Calculated mean nearest-neighbour distance and in-plane Young's modulus of sheets that contain indium

What follows is a table of 6 sheets that contain indium together with their mean nearest-neighbour distance and in-plane Young's modulus, each value calculated with MACE-MPA-0 in MACE.

| crystal | mean nearest-neighbour distance (Å) | in-plane Young's modulus (N/m) |
|---|---|---|
| InBiPI | 2.916 | 22 |
| InBiPBr | 2.864 | 23 |
| InBiPCl | 2.796 | 24 |
| InBiPF | 2.594 | 37 |
| GaIn3Se4 | 2.621 | 52 |
| ZnIn2S4 | 2.443 | 79 |

Looking at the in-plane Young's modulus column, ZnIn2S4 stands at the top with 79 N/m, whereas InBiPI, at 22 N/m, has the lowest in-plane Young's modulus of the table. As a broad tendency, the crystals with a larger mean nearest-neighbour distance are the ones with a lower in-plane Young's modulus, though not in every case. The comparison between GaIn3Se4 and InBiPF departs from this pattern, since GaIn3Se4 has the larger mean nearest-neighbour distance, 2.621 Å against 2.594 Å, while its in-plane Young's modulus is higher, 52 N/m against 37 N/m.